This table holds calculated maximum shift of a host atom and outward shift of the neighbours of 16 silicon vacancies in crystals that contain silicon. Method: SevenNet-l3i5, program: SevenNet 0.13.0.

```json
[
  {"crystal": "MgSiO3", "crystal structure": "C2/m", "defect": "Si vacancy, cell of 29 atoms", "max. shift of a host atom (Å)": 0.43, "mean outward shift of neighbours (Å)": 0.124},
  {"crystal": "SiO2", "crystal structure": "P4_2/mnm", "defect": "Si vacancy, cell of 23 atoms", "max. shift of a host atom (Å)": 0.21, "mean outward shift of neighbours (Å)": 0.156},
  {"crystal": "TiSi5C6", "crystal structure": "P3m1", "defect": "Si vacancy (site 1 of 5), cell of 47 atoms", "max. shift of a host atom (Å)": 0.27, "mean outward shift of neighbours (Å)": 0.274},
  {"crystal": "SiGe2", "crystal structure": "P3m1", "defect": "Si vacancy (site 2 of 2), cell of 23 atoms", "max. shift of a host atom (Å)": 0.26, "mean outward shift of neighbours (Å)": -0.253},
  {"crystal": "Co3NiSi8", "crystal structure": "Cmmm", "defect": "Si vacancy (next to 3 Co and 1 Ni), cell of 23 atoms", "max. shift of a host atom (Å)": 0.05, "mean outward shift of neighbours (Å)": 0.015},
  {"crystal": "PdPtSi", "crystal structure": "Amm2", "defect": "Si vacancy (next to 5 Pd and 4 Pt), cell of 35 atoms", "max. shift of a host atom (Å)": 0.16, "mean outward shift of neighbours (Å)": -0.026},
  {"crystal": "Si5SnC6", "crystal structure": "P3m1", "defect": "Si vacancy (site 1 of 5), cell of 35 atoms", "max. shift of a host atom (Å)": 0.37, "mean outward shift of neighbours (Å)": 0.329},
  {"crystal": "Si3Ge", "crystal structure": "R3m", "defect": "Si vacancy (next to 4 Si), +1.5% biaxial strain in the (0001) plane, cell of 27 atoms", "max. shift of a host atom (Å)": 2.12, "mean outward shift of neighbours (Å)": -0.568},
  {"crystal": "RuSi", "crystal structure": "P2_13", "defect": "Si vacancy, cell of 31 atoms", "max. shift of a host atom (Å)": 0.18, "mean outward shift of neighbours (Å)": -0.023},
  {"crystal": "CoNiSi4", "crystal structure": "R-3m", "defect": "Si vacancy (4-fold site), cell of 23 atoms", "max. shift of a host atom (Å)": 0.10, "mean outward shift of neighbours (Å)": 0.012},
  {"crystal": "Si4SnC5", "crystal structure": "R3m", "defect": "Si vacancy (site 2 of 4), cell of 29 atoms", "max. shift of a host atom (Å)": 0.37, "mean outward shift of neighbours (Å)": 0.352},
  {"crystal": "PtSi", "crystal structure": "Pnma", "defect": "Si vacancy, −2% biaxial strain in the (001) plane, cell of 31 atoms", "max. shift of a host atom (Å)": 0.21, "mean outward shift of neighbours (Å)": -0.015},
  {"crystal": "SiC", "crystal structure": "R3m", "defect": "Si vacancy (site 2 of 5), cell of 69 atoms", "max. shift of a host atom (Å)": 0.20, "mean outward shift of neighbours (Å)": 0.194},
  {"crystal": "CaSi2", "crystal structure": "R-3m", "defect": "Si vacancy, −1.2% biaxial strain in the (0001) plane, cell of 47 atoms", "max. shift of a host atom (Å)": 0.29, "mean outward shift of neighbours (Å)": -0.284},
  {"crystal": "Si", "crystal structure": "R-3", "defect": "Si vacancy (site 1 of 2), cell of 31 atoms", "max. shift of a host atom (Å)": 1.15, "mean outward shift of neighbours (Å)": -0.380},
  {"crystal": "NbSi2", "crystal structure": "P6_222", "defect": "Si vacancy, cell of 26 atoms", "max. shift of a host atom (Å)": 0.14, "mean outward shift of neighbours (Å)": -0.027}
]
```

Of all crystals here, the Si vacancy in Si3Ge has the largest maximum shift of a host atom and the Si vacancy in Co3NiSi8 the smallest. Sorting by the outward shift of the neighbours leaves the maximum shift of a host atom without a clear pattern.